Calculated Fermi velocity and density of states near the Fermi level for crystals that contain titanium

Elk 10.4.9 calculations at the PW91 level provide the Fermi velocity and density of states near the Fermi level listed here for 6 crystals that contain titanium. The crystal structures had been relaxed with PBEsol before these calculations. The column for mean atomic mass is derived from the formula alone.

```
crystal	structure	mean Fermi velocity (×10⁵ m/s)	DOS within 0.2 eV of the Fermi level (states/eV per atom)	mean atomic mass (u)
TiAl3	I4/mmm	4.6	0.4	32.20
Ti2Ni	antifluorite	2.2	1.8	51.48
TiCo	CsCl type	3.3	1.0	53.40
TiCu	P4/nmm	3.8	0.6	55.71
TiAg	P4/nmm	3.9	0.6	77.87
TiAu	P4/nmm	4.0	0.5	122.42
```

The table shows a tendency for a higher density of states near the Fermi level to go along with a lower Fermi velocity.